Calculated density and formation energy for crystals of space group Pnma

Below are density and formation energy of 11 crystals of space group Pnma. None of the values is measured. They were computed in VASP with PBEsol. Mean atomic mass is derived from the formula. It is not an output of the calculations.

| crystal | mean atomic mass (u) | density (g/cm³) | formation energy (eV/atom) |
|---|---|---|---|
| SrCaO2 | 40 | 4.3 | −2.8437 |
| VCdO3 | 42 | 6.7 | −1.9042 |
| GaInO3 | 47 | 7.3 | −1.7753 |
| CuPSe | 58 | 5.1 | −0.1391 |
| RuP | 66 | 8.3 | −0.6406 |
| BiF3 | 66 | 8.3 | −2.4573 |
| TaCuS3 | 68 | 6.0 | −0.8109 |
| CuBiS2 | 84 | 6.6 | −0.3188 |
| TiIrSi | 89 | 10.4 | −1.0482 |
| HfSi | 103 | 10.3 | −0.9025 |
| YPt | 142 | 11.0 | −1.2327 |

The density spans from 4.3 g/cm³ for SrCaO2 to 11.0 g/cm³ for YPt. Sorting by density roughly sorts by mean atomic mass too. The crystals with a higher density mostly show a higher mean atomic mass. Not every pair fits. For GaInO3, the density is 7.3 g/cm³, higher than the 6.0 g/cm³ of TaCuS3. Its mean atomic mass of 47 u is lower than the 68 u of TaCuS3. TaCuS3 is less dense than GaInO3. This holds despite its heavier atoms. The volume per atom of TaCuS3 is 19.01 Å³. For GaInO3 it is 10.60 Å³. Since density is mean atomic mass divided by volume per atom, this explains the result. By density, VCdO3 and CuBiS2 are almost equal, at 6.7 g/cm³ and 6.6 g/cm³. By mean atomic mass, they are not, at 42 u and 84 u. The 3 crystals that contain copper have a mean density of 5.9 g/cm³. The others average 8.3 g/cm³.